**Crystals that contain barium compared by minimum direct gaps**

Using SIESTA at the optB88-vdW level, the minimum direct gaps were obtained for 14 crystals that contain barium. They are listed below. All structures were first relaxed using PBEsol. The mean atomic mass column is obtained from the formula, not from the calculations.

| crystal | minimum direct gap (eV) | mean atomic mass (u) |
|---|---|---|
| BaSi2 (Pnma) | 0.8 | 64.50 |
| Ba2ZrPbO6 (Fm-3m) | 2.3 | 66.91 |
| Ba2HfTiO6 (P4mm) | 2.5 | 59.70 |
| Ba2ZrTiO6 (Fm-3m) | 2.4 | 50.97 |
| Ba2ZrSnO6 (Fm-3m) | 4.1 | 58.06 |
| Ba4Nb2O9 (P6_3/m) | 3.6 | 58.61 |
| BaWO4 (I4_1/a) | 4.6 | 64.19 |
| Ba2ScTaO6 (Pmm2) | 1.3 | 59.66 |
| Ba2TiSnO6 (Amm2) | 2.4 | 53.72 |
| BaSr2Zr3O9 (P4/mmm) | 3.5 | 48.68 |
| BaZnSO (Cmcm) | 2.6 | 62.69 |
| Ba2SrTi3O9 (P4mm) | 2.3 | 43.32 |
| BaSr2Hf3O9 (P4/mmm) | 4.0 | 66.14 |
| Ba2SrF6 (P-3m1) | 6.7 | 52.92 |

Of all the entries, Ba2SrF6 has the largest minimum direct gap, at 6.7 eV. The smallest is that of BaSi2, at 0.8 eV. The mean atomic mass does not follow the minimum direct gap in any evident way in these data. Averaged over the 4 crystals that contain strontium, the minimum direct gap is 4.1 eV, against 2.7 eV for the rest.